Each row holds one of 7 crystals of four elements, with its volume per atom and density of states near the Fermi level as calculated by AM05 in VASP 6.6.1. Some of these crystals exist only on paper, and the calculations do not show whether all of them can be made.

```
crystal      structure  volume per atom (Å³)  DOS within 0.2 eV of the Fermi level (states/eV per atom)
K2Zn2CO          P-6m2                18.614                                                      0.253
LaNiPO          P4/nmm                16.037                                                      0.373
AlAgPtRh          Pmmm                14.518                                                      0.772
Nb3Co3Si2Ge        P-6                13.354                                                      0.907
IrRuSiGe          P4mm                13.296                                                      0.474
Ta2MoCN2          Amm2                11.136                                                      0.179
HfTaCN          P4/mmm                11.109                                                      0.311
```

At 18.614 Å³, the volume per atom of K2Zn2CO is the largest in the table. HfTaCN sits at the other end with 11.109 Å³. In these data, the volume per atom does not follow the density of states near the Fermi level in any clear way.